# Computed change in volume per atom, substitution energy and maximum atomic spin moment for manganese-doped crystals

For 9 manganese-doped crystals, the change in volume per atom, substitution energy and maximum atomic spin moment given in the table were obtained from PBEsol calculations performed with the unnamed plane-wave code.

| crystal | crystal structure | defect | change in volume (%) | substitution energy (eV) | max. spin moment of an atom (μB) |
|---|---|---|---|---|---|
| BaCr2As2 | I4/mmm | Mn-doped, cell of 25 atoms | -0.4 | -0.44 | 2.269 |
| Co2B | I4/mcm | Mn-doped, cell of 24 atoms | 0.4 | -0.17 | 2.027 |
| V3Co | Pm-3n | Mn-doped, cell of 32 atoms | -0.6 | 0.15 | 0.874 |
| TiAlCu2 | Heusler | Mn-doped, cell of 32 atoms | -0.5 | 1.21 | 3.542 |
| CrMo3N4 | P-6m2 | Mn-doped, cell of 32 atoms | 0.3 | 0.83 | 2.154 |
| CoRh | Amm2 | Mn-doped, −1.2% biaxial strain in the (10-10) plane, cell of 32 atoms | 0.0 | -0.02 | 1.900 |
| FeCoB | Fmmm | Mn-doped, cell of 36 atoms | -0.1 | -0.07 | 1.788 |
| HgTe | zinc blende | Mn-doped, cell of 32 atoms | -1.1 | 0.46 | 4.175 |
| W4Mo | Fmmm | Mn-doped, cell of 35 atoms | -0.7 | 0.63 | 1.865 |

The maximum atomic spin moment is largest for Mn-doped HgTe (4.175 μB) and smallest for Mn-doped V3Co (0.874 μB). Comparing the substitution energy with the maximum atomic spin moment, we find no clear trend in this table.

The defects are neutral. Their energies refer to the exchange of atoms with the pure elements.